### Calculated band gap, longitudinal speed of sound and formation energy of crystals that contain phosphorus

Each row is one of 12 crystals that contain phosphorus, and the columns give its band gap, longitudinal speed of sound and formation energy as calculated with r2SCAN using GPAW.

```
crystal          structure  band gap (eV)  longitudinal speed of sound (km/s)  formation energy (eV/atom)
Cd2Ge2AsP3              C2          0.924                                 5.0                       -0.17
Al4AsP3                 Pm          2.106                                 7.5                       -0.71
In2AsP              Pmn2_1          0.514                                 4.5                       -0.39
Al4As3P              P-4m2          1.702                                 6.5                       -0.66
Cd2GeSnAsP3             P1          0.749                                 4.8                       -0.17
GaP                   R-3m          1.028                                 6.2                       -0.36
ZnGeSbP         I2_12_12_1          0.375                                 4.8                       -0.11
KSnP                P6_3mc          1.194                                 4.1                       -0.46
Be2SiGeAs2P2            P1          0.940                                 6.9                       -0.33
Mg3P            Cu3Au type          0.000                                 5.7                       -0.14
ZrCoP         half-Heusler          1.454                                 6.8                       -1.02
Al3AsP2               Imm2          1.821                                 7.3                       -0.71
```

The longitudinal speed of sound ranges from 4.1 km/s for KSnP up to 7.5 km/s for Al4AsP3. There is a clear tendency in the table. Crystals whose band gap is larger usually have a longitudinal speed of sound that is higher.

An exception is KSnP: its band gap is larger than that of Mg3P (1.194 eV against 0.000 eV), yet its longitudinal speed of sound is lower (4.1 km/s against 5.7 km/s). Compare Cd2Ge2AsP3 and Be2SiGeAs2P2: the band gap is almost equal (0.924 eV against 0.940 eV), while the longitudinal speed of sound is 5.0 km/s against 6.9 km/s. Averaged over the 3 crystals that contain aluminium, the longitudinal speed of sound is 7.1 km/s. The remaining crystals average 5.4 km/s.